Using the unnamed code with PBEsol, we computed the bulk moduli of 6 crystals of space group Fd-3m. The results are listed in the table. No calculation was needed for the mean atomic mass, as it was obtained from the formula of each crystal.

\begin{tabular}{lrr}
\hline
crystal & bulk modulus (GPa) & mean atomic mass (u) \\
\hline
Au2Bi & 123 & 201.0 \\
Au2Pb & 105 & 200.4 \\
LaRu2 & 161 & 113.7 \\
MgCu2 & 106 & 50.5 \\
ZrMo2 & 203 & 94.4 \\
LuIr2 & 229 & 186.5 \\
\hline
\end{tabular}

The bulk modulus ranged from 105 GPa for Au2Pb to 229 GPa for LuIr2. Across the table, the bulk modulus did not follow the mean atomic mass in any clear way.